Each of the 10 films that contain antimony in the table was calculated with WC using GPAW 26.7.0, and the columns give their band gap, electron affinity and ionisation energy. The atomic positions and cell shapes had already been relaxed with PBEsol before the present calculations.

| crystal | crystal structure | film | band gap (eV) | electron affinity (eV) | ionisation energy (eV) |
|---|---|---|---|---|---|
| AlSb(11-20) | wurtzite | 10.9 Å | 1.12 | 3.761 | 4.886 |
| InSb(110) | zinc blende | 4.6 Å | 1.12 | 3.571 | 4.687 |
| GaInSb2(11-20) | P3m1 | 8.9 Å | 0.97 | 3.704 | 4.673 |
| Sb4Te3Se3(010) | C2/m | 4.1 Å | 1.33 | 3.303 | 4.631 |
| GaBSb2(11-20) | R3m | 8.0 Å | 0.37 | 4.211 | 4.580 |
| BiSb(11-20) | R3m | 6.7 Å | 0.19 | 4.347 | 4.535 |
| AlIn2Sb3(100) | I-4m2 | 9.1 Å | 0.73 | 3.796 | 4.531 |
| In3SbPN(11-20) | P3m1 | 8.1 Å | 0.22 | 4.314 | 4.530 |
| GaInBiSb(11-20) | R3m | 9.1 Å | 0.43 | 3.935 | 4.367 |
| SrCd2Sb2(11-20) | – | 9 Å, Sb at the surface | 0.68 | 3.279 | 3.963 |

The band gap and the electron affinity run roughly against each other: a larger band gap usually comes with a smaller electron affinity. The trend does not hold for AlSb(11-20) and SrCd2Sb2(11-20). With 1.12 eV, AlSb(11-20) has the larger band gap (against 0.68 eV for SrCd2Sb2(11-20)), but its electron affinity is larger: 3.761 eV against 3.279 eV.